# Calculated band gap and mean nearest-neighbour distance of sheets that contain sulfur

The table lists the band gap and mean nearest-neighbour distance of 10 sheets that contain sulfur. All values were calculated with PBE in the unnamed code.

| crystal | band gap (eV) | mean nearest-neighbour distance (Å) |
|---|---|---|
| Bi2Sb2TeSeS4 | 0.7 | 2.751 |
| Bi2Sb2Te4SeS | 0.7 | 2.919 |
| Bi2Sb2Te3S3 | 0.7 | 2.828 |
| HfSn3Se2S6 | 0.7 | 2.615 |
| NbWS4 | 0.0 | 2.432 |
| BiSb3S6 | 1.2 | 2.552 |
| TaNbW2S8 | 0.0 | 2.434 |
| TiPtTeSeS2 | 0.0 | 2.441 |
| ZrSnS4 | 0.3 | 2.572 |
| NbV2Mo3S12 | 0.0 | 2.383 |

Of all the crystals, Bi2Sb2Te4SeS has the largest mean nearest-neighbour distance. It is 2.919 Å. At the other end stands NbV2Mo3S12, with 2.383 Å. There is a trend. A larger band gap tends to go with a larger mean nearest-neighbour distance. The trend has exceptions. One is BiSb3S6. Its band gap is 1.2 eV, above the 0.7 eV of Bi2Sb2TeSeS4. But its mean nearest-neighbour distance, 2.552 Å, is smaller than the 2.751 Å of Bi2Sb2TeSeS4.